# Maximum shift of a host atom and outward shift of the neighbours of point defects in crystals that contain hafnium

For 10 point defects in crystals that contain hafnium we have calculated the maximum shift of a host atom and outward shift of the neighbours with MACE-MPA-0, using MACE, and the results are collected in the following table.

| crystal | crystal structure | defect | max. shift of a host atom (Å) | mean outward shift of neighbours (Å) |
|---|---|---|---|---|
| SrHfMoO6 | F-43m | O vacancy, cell of 35 atoms | 0.5 | 0.1 |
| HfSiC2 | R3m | C-on-Si antisite, cell of 28 atoms | 0.5 | -0.3 |
| ZrHfO4 | P-4m2 | Zr vacancy, +2.4% biaxial strain in the (001) plane, cell of 23 atoms | 0.4 | 0.4 |
| HfSiO4 | F-43m | Si-on-Hf antisite, cell of 24 atoms | 0.3 | -0.3 |
| HfSeS | – | Hf vacancy, sheet, cell of 35 atoms | 0.2 | 0.1 |
| HfO2 | I4_1/amd | Hf vacancy, cell of 29 atoms | 0.2 | 0.2 |
| HfSi4GeN8 | Pm | N vacancy (site 8 of 8), cell of 41 atoms | 0.2 | -0.2 |
| Hf2Cu | I4/mmm | Hf-on-Cu antisite, cell of 27 atoms | 0.1 | 0.0 |
| ZrHfN2 | P-6m2 | N vacancy, cell of 35 atoms | 0.1 | 0.0 |
| Hf3TaSi8 | C222 | Ta-on-Hf antisite (next to 4 Hf and 10 Si), cell of 24 atoms | 0.0 | 0.0 |

Within this set of crystals, the maximum shift of a host atom and the outward shift of the neighbours vary without any clear connection between them. Splitting the table into the 4 crystals that contain oxygen and those that do not, we find mean values of the maximum shift of a host atom of 0.3 Å and 0.2 Å respectively.